Arsenic-doped crystals that contain cobalt: substitution energy and density of states near the Fermi level

The table lists the substitution energy and density of states near the Fermi level of 7 arsenic-doped crystals that contain cobalt, calculated with r2SCAN in VASP 6.6.1.

| crystal | crystal structure | defect | substitution energy (eV) | DOS within 0.4 eV of the Fermi level (states/eV per atom) |
|---|---|---|---|---|
| CoNi3Si8 | I4/mmm | As-doped, cell of 24 atoms | 1.21 | 0.2 |
| FeCo | CsCl type | As-doped, cell of 32 atoms | 0.40 | 0.5 |
| MnCo2Si | Heusler | As-doped, cell of 32 atoms | 1.06 | 0.3 |
| CoNiSi2 | Pmc2_1 | As-doped, cell of 32 atoms | 0.52 | 0.3 |
| Nb4CoP | P4/mcc | As-doped, cell of 24 atoms | 0.91 | 0.8 |
| Co | hcp | As-doped, cell of 36 atoms | 0.05 | 0.8 |
| AlCo2Si2 | P-3m1 | As-doped, cell of 45 atoms | 1.03 | 0.3 |

The highest substitution energy in the table belongs to As-doped CoNi3Si8 (1.21 eV), the lowest substitution energy to As-doped Co (0.05 eV). Density of states near the Fermi level and substitution energy are negatively correlated in this set: crystals whose density of states near the Fermi level is higher mostly have a lower substitution energy. The trend does not hold for As-doped Nb4CoP and As-doped FeCo. Although the density of states near the Fermi level of As-doped Nb4CoP, 0.8 states/eV per atom, is higher than that of As-doped FeCo, 0.5 states/eV per atom, the substitution energy of As-doped Nb4CoP (0.91 eV) is higher than that of As-doped FeCo (0.40 eV). Among the entries, 4 crystals contain silicon. Their mean substitution energy is 0.96 eV, against 0.45 eV for the rest of the table.

The defects are neutral, and their energies refer to atoms exchanged with the pure elements.